Calculated values of Young's modulus, mean nearest-neighbour distance and formation energy across crystals that contain tungsten

The data set covers 13 crystals that contain tungsten. For each of them the Young's modulus, mean nearest-neighbour distance and formation energy were calculated in UPET with PET-OMAD-S, and the results are listed in the table.

```
crystal	Young's modulus (GPa)	mean nearest-neighbour distance (Å)	formation energy (eV/atom)
WPb2 (P6_222)	104.75	2.97	1.04
NbWSi2C4 (P3m1)	107.62	1.94	0.13
Al3W2 (I4/mmm)	111.02	2.62	0.09
Ta5W4Mo (P4/mmm)	161.29	2.77	-0.09
NbW (CsCl type)	171.68	2.78	-0.02
HfTi2WSi4 (Pm)	251.00	2.50	-0.68
TiWN (P4/nmm)	256.09	2.16	-0.43
WMo6 (C2/m)	257.56	2.71	0.00
Ti2WN3 (I4/mmm)	328.35	2.10	-1.30
NbWMoSi6 (Fmm2)	346.38	2.61	-0.53
TaWB2 (R-3m)	366.10	2.24	-0.43
VWMo2Si8 (I-4m2)	371.28	2.56	-0.55
HfTi3WC5 (R3m)	416.46	2.17	-0.76
```

The Young's modulus is highest for HfTi3WC5, with 416.46 GPa, and lowest for WPb2, with 104.75 GPa. Looking at the formation energy and the Young's modulus side by side, one tends to fall as the other rises: a higher formation energy mostly comes with a lower Young's modulus. Set against HfTi2WSi4, TaWB2 breaks the pattern: with -0.43 eV/atom its formation energy is higher than the -0.68 eV/atom of HfTi2WSi4, but with 366.10 GPa its Young's modulus is higher than the 251.00 GPa of HfTi2WSi4.